The table lists the Fermi velocity and density of states near the Fermi level of 13 crystals of three elements, calculated with AM05 in SIESTA 5.4.2. The calculations start from structures that had already been relaxed with PBE. The mean atomic mass needs no calculation, since it follows from each formula.

```
crystal,structure,mean atomic mass (u),mean Fermi velocity (×10⁵ m/s),DOS within 0.2 eV of the Fermi level (states/eV per atom)
TiTaB2,R-3m,62.61,6.5,0.370
NbMoN2,P-6m2,54.22,3.8,0.457
Fe2CoNi,P2/m,57.33,2.5,1.013
NbCrC2,R-3m,42.23,3.3,0.620
In2TeSe,P4/mmm,109.05,8.4,0.442
Zr2CN,P4/mmm,52.12,8.0,0.252
NiSiGe,half-Heusler,53.14,7.8,0.336
Al2CoCu,P4/mmm,44.11,4.5,0.506
AlNiCu,Imm2,49.74,6.1,0.479
Ga2BiP,R3m,94.85,4.4,0.163
VPtSi,half-Heusler,91.37,1.5,0.858
Fe2CoNi,P4/mmm,57.33,2.4,1.230
TiNbC2,R-3m,41.20,6.1,0.321
```

Fe2CoNi (P4/mmm) has the highest density of states near the Fermi level in the table (1.230 states/eV per atom), and Ga2BiP has the lowest density of states near the Fermi level (0.163 states/eV per atom). Density of states near the Fermi level and Fermi velocity mostly change in opposite directions, with higher densities of states near the Fermi level going along with lower Fermi velocities. In2TeSe and Ga2BiP go against this. In2TeSe has the higher density of states near the Fermi level (0.442 states/eV per atom against 0.163 states/eV per atom), yet its Fermi velocity, 8.4 ×10⁵ m/s, is higher than that of Ga2BiP, 4.4 ×10⁵ m/s.